**Values of maximum shift of a host atom and density of states near the Fermi level in a set of point defects in crystals that contain carbon**

For 13 point defects in crystals that contain carbon, the maximum shift of a host atom and density of states near the Fermi level were calculated with PBEsol using VASP 6.6.1, and the results are collected below.

| crystal | crystal structure | defect | max. shift of a host atom (Å) | DOS within 0.4 eV of the Fermi level (states/eV per atom) |
|---|---|---|---|---|
| SiC | Imm2 | C vacancy (site 2 of 3), cell of 29 atoms | 0.81 | 0.16 |
| Al3InC3 | P-6m2 | H interstitial, cell of 29 atoms | 0.16 | 0.20 |
| Hf2CO | R-3m | C interstitial, cell of 29 atoms | 1.99 | 0.23 |
| ZrHf3CN3 | Pmm2 | B interstitial, cell of 33 atoms | 1.48 | 0.23 |
| Hf4CN3 | R-3m | Hf vacancy (next to 3 C and 3 N), cell of 31 atoms | 0.11 | 0.23 |
| HfNbCN | P-6m2 | N vacancy, cell of 31 atoms | 0.07 | 0.26 |
| Ta2NbC3 | P-6m2 | Nb vacancy, cell of 35 atoms | 0.09 | 0.31 |
| Zr2InC | P6_3/mmc | N interstitial, cell of 33 atoms | 0.41 | 0.36 |
| WSiC2 | R3m | C vacancy (4-fold site), cell of 27 atoms | 0.54 | 0.40 |
| Sc6AlGaC2 | P4/mmm | Sc vacancy (site 1 of 3), cell of 29 atoms | 0.11 | 0.50 |
| Nb3C2I | P-3m1 | I-on-Nb antisite (6-fold site), cell of 24 atoms | 0.09 | 0.51 |
| NbMoC2 | P-3m1 | Nb-on-Mo antisite, cell of 36 atoms | 0.06 | 0.57 |
| TaNbC2 | Pmm2 | Nb-on-Ta antisite, cell of 32 atoms | 0.01 | 0.74 |

The largest maximum shift of a host atom in the table belongs to the C interstitial in Hf2CO (1.99 Å), the smallest maximum shift of a host atom to the Nb-on-Ta antisite in TaNbC2 (0.01 Å). Crystals with a larger maximum shift of a host atom tend to have a lower density of states near the Fermi level. The C vacancy in WSiC2 runs against this trend: its maximum shift of a host atom is larger than that of the Hf vacancy in Hf4CN3 (0.54 Å against 0.11 Å), yet its density of states near the Fermi level is higher (0.40 states/eV per atom against 0.23 states/eV per atom). Averaged over the 4 crystals that contain hafnium, the maximum shift of a host atom is 0.91 Å, against 0.25 Å for the rest.